# Calculated change in volume per atom and distance to the site's neighbours of point defects in crystals that contain silver

The calculations used MACE-MPA-0 as implemented in MACE. They were carried out for 10 point defects in crystals that contain silver. The table gives the resulting change in volume per atom and distance to the site's neighbours.

| crystal | crystal structure | defect | change in volume (%) | mean distance to neighbours (Å) |
|---|---|---|---|---|
| Ag2O | P4_2/nnm | H-doped, −1.6% biaxial strain in the (001) plane, cell of 24 atoms | -3.279 | 1.816 |
| CdAg2SnSeS3 | Cm | 16.7% Cl | 3.775 | 3.057 |
| Cu2AgPt | Pmm2 | 12.5% Mn | 1.184 | 2.732 |
| AlCuAg | Imm2 | 20% Cd | 3.062 | 2.919 |
| CuAgHgI4 | P222 | Ga-doped, cell of 28 atoms | -0.503 | 2.687 |
| Al3Ag | P4/mmm | Cd-doped, −1% biaxial strain in the (001) plane, cell of 32 atoms | 0.758 | 2.915 |
| Zr2Ag | I4/mmm | 11.1% In | 0.584 | 3.125 |
| CrAgO2 | R-3m | Zn-doped, cell of 28 atoms | -1.255 | 1.936 |
| Cu2Ag | P-3m1 | Cd-doped, cell of 27 atoms | 0.595 | 2.778 |
| YAgAu4 | F-43m | Pd-doped, cell of 24 atoms | -0.451 | 2.749 |

In most pairs of crystals, the one with the larger change in volume per atom also has the larger distance to the site's neighbours. An exception appears with Cu2AgPt with 12.5% Mn and Zr2Ag with 11.1% In. With 1.184 %, Cu2AgPt with 12.5% Mn has the larger change in volume per atom, while Zr2Ag with 11.1% In has 0.584 %. The distance to the site's neighbours of Cu2AgPt with 12.5% Mn, 2.732 Å, is smaller than the 3.125 Å of Zr2Ag with 11.1% In. The largest change in volume per atom in the table belongs to CdAg2SnSeS3 with 16.7% Cl, with 3.775 %. The smallest belongs to H-doped Ag2O, with -3.279 %.